Calculations with the unnamed plane-wave code at the PBEsol level have now been completed for 13 films with (101) faces that contain copper, and the table gives their work function, mean nearest-neighbour distance and density of states near the Fermi level.

| crystal | crystal structure | film | work function (eV) | mean nearest-neighbour distance (Å) | DOS within 0.2 eV of the Fermi level (states/eV per atom) |
|---|---|---|---|---|---|
| Th4CuAg(101) | – | 9 Å, Ag at the surface | 3.5 | 2.9433 | 1.344 |
| ScCuSb(101) | – | 7 Å, Cu at the surface | 4.4 | 2.5988 | 0.384 |
| Al9Co8CuRu2(101) | – | 11 Å, Cu at the surface | 4.5 | 2.4284 | 0.664 |
| CoCuSn4(101) | P4/mmm | 10.8 Å | 4.3 | 2.6408 | 0.522 |
| Sc3AlCu2(101) | P4/mmm | 12.3 Å | 3.6 | 2.7102 | 0.892 |
| Cu2Ag3(101) | P4/nmm | 5.6 Å | 4.6 | 2.6079 | 0.287 |
| Th4ZnCu(101) | – | 9 Å, Zn at the surface | 3.4 | 2.9461 | 1.349 |
| Al3CuRu2(101) | P4/mmm | 11.4 Å | 4.0 | 2.4962 | 0.466 |
| V4Al2Fe5Cu(101) | – | 11 Å, Cu at the surface | 4.1 | 2.4095 | 0.756 |
| Th4CuAu(101) | – | 9 Å, Au at the surface | 3.4 | 2.9449 | 1.305 |
| Th2Cu(101) | I4/mcm | 4.4 Å | 3.3 | 2.7827 | 1.257 |
| Cu2PS4(101) | I-42m | 13.8 Å | 5.7 | 2.1034 | 0.869 |
| Al4Ni5Cu(101) | P4/mmm | 11.3 Å | 4.3 | 2.4181 | 0.535 |

- Ranked by density of states near the Fermi level, Th4ZnCu(101) stands at the top with 1.349 states/eV per atom and Cu2Ag3(101) at the bottom with 0.287 states/eV per atom.
- As a rule, a larger work function goes along with a lower density of states near the Fermi level in this table.
- Against this trend, Cu2PS4(101) has a larger work function than Al3CuRu2(101) (5.7 eV and 4.0 eV), but its density of states near the Fermi level of 0.869 states/eV per atom is higher than the 0.466 states/eV per atom of Al3CuRu2(101).